Below are 9 point defects in crystals that contain gallium with their substitution energy, distance to the site's neighbours and maximum gap near the Fermi level. All values were calculated with PBEsol using GPAW 26.7.0.

| crystal | crystal structure | defect | substitution energy (eV) | mean distance to neighbours (Å) | max. gap near the Fermi level (eV) |
|---|---|---|---|---|---|
| Ga2HgTe4 | I-4 | Cd-doped, cell of 35 atoms | 0.659 | 2.778 | 0.73 |
| MnGa2Se4 | I-4 | Ag-doped, cell of 35 atoms | 0.668 | 2.584 | 0.59 |
| GaAlSb2 | R3m | Cd-doped, cell of 28 atoms | 0.739 | 2.741 | 0.21 |
| GaInSeS | – | Zn-doped, sheet, cell of 36 atoms | 0.820 | 2.448 | 1.47 |
| AlGaIn2S6 | R3 | Sn-doped, cell of 30 atoms | 0.856 | 2.686 | 0.65 |
| GaSe | – | Zn-doped, sheet, cell of 36 atoms | 0.966 | 2.436 | 1.55 |
| Ga3AlAs4 | P-43m | Sn-doped, cell of 32 atoms | 1.317 | 2.642 | 0.51 |
| AlGa2As3 | I-4m2 | Si-doped, −1.2% biaxial strain in the (001) plane, cell of 30 atoms | 1.395 | 2.392 | 0.83 |
| Al2Ga3As5 | Cm | C-doped, cell of 30 atoms | 2.259 | 2.018 | 1.03 |

As a tendency, a larger maximum gap near the Fermi level goes with a smaller distance to the site's neighbours. For Cd-doped Ga2HgTe4 and Sn-doped Ga3AlAs4 the order is different: Cd-doped Ga2HgTe4 has the larger maximum gap near the Fermi level (0.73 eV versus 0.51 eV), while its distance to the site's neighbours (2.778 Å) is larger than that of Sn-doped Ga3AlAs4 (2.642 Å). Another exception is Zn-doped GaInSeS. Although it has a larger maximum gap near the Fermi level than Si-doped AlGa2As3 (1.47 eV compared with 0.83 eV), its distance to the site's neighbours of 2.448 Å is larger than the 2.392 Å found for Si-doped AlGa2As3. Crystals that contain selenium (3 in the table) average 1.20 eV in maximum gap near the Fermi level, and the rest 0.66 eV. Energies are given for neutral defects, taking the pure elements as the source and sink of atoms.